For 10 crystals that contain iron, the formation energy and degree of spin polarisation near the Fermi level were calculated with r2SCAN, using the unnamed plane-wave code, and are collected in the table that follows.

| crystal | structure | formation energy (eV/atom) | degree of spin polarisation (%) |
|---|---|---|---|
| Ba2Fe2H2Se2O | I4/mmm | -1.1223 | 100 |
| MnFe7 | Fm-3m | 0.1173 | 63 |
| In2FeF4 | I4/mmm | -1.9219 | 93 |
| Fe3Ge | P6_3/mmc | -0.0396 | 22 |
| MnFe2Pt5 | I4/mmm | -0.3712 | 28 |
| Fe2Co3Ni3 | P4mm | -0.0808 | 55 |
| SrLuFe2O5 | P4/mmm | -2.4803 | 60 |
| FeTe | NiAs type | 0.1056 | 41 |
| Fe2CoPt5 | I4/mmm | -0.2907 | 20 |
| Fe7Cu | Fm-3m | 0.1103 | 69 |

No consistent connection between the degree of spin polarisation near the Fermi level and the formation energy can be discerned in these data. The formation energy ranges from -2.4803 eV/atom for SrLuFe2O5 to 0.1173 eV/atom for MnFe7.